We start with 15 crystals that contain scandium. Their minimum direct gaps were calculated with WC in Quantum ESPRESSO 7.5, and the table shows the results. Before these calculations, the structures had been relaxed with another method, r2SCAN. The mean atomic mass, by contrast, is not a result of the calculations. It can be found from the formula.

| crystal | mean atomic mass (u) | minimum direct gap (eV) |
|---|---|---|
| Y6ScGaN8 (P2/m) | 47.51 | 0.28 |
| ScAl2InN4 (P4mm) | 33.72 | 0.75 |
| Sc3Al3Ga2P8 (Cmm2) | 37.69 | 0.77 |
| Y3Sc2In3N8 (Cm) | 50.82 | 1.16 |
| Sc3Al3In2N8 (Cm) | 34.84 | 1.84 |
| Sc5Al3N8 (P-6m2) | 26.11 | 1.94 |
| ScBiO3 (R-3c) | 60.39 | 2.04 |
| Sc2AlBiO6 (P-6m2) | 42.19 | 2.11 |
| Sc3Al2InN6 (Cm) | 32.31 | 2.17 |
| Sc3Al3Ga2N8 (Cmm2) | 29.21 | 2.52 |
| ScSbO3 (R-3) | 42.94 | 2.92 |
| ScGaO3 (R-3c) | 32.54 | 3.21 |
| Sc2AlGaO6 (P-6m2) | 28.26 | 3.35 |
| YSc2AlO6 (P-6m2) | 30.18 | 3.44 |
| KScHf2O6 (Amm2) | 53.70 | 3.68 |

In this table the mean atomic mass and the minimum direct gap show no clear relation to each other. The minimum direct gap ranges from 0.28 eV for Y6ScGaN8 up to 3.68 eV for KScHf2O6.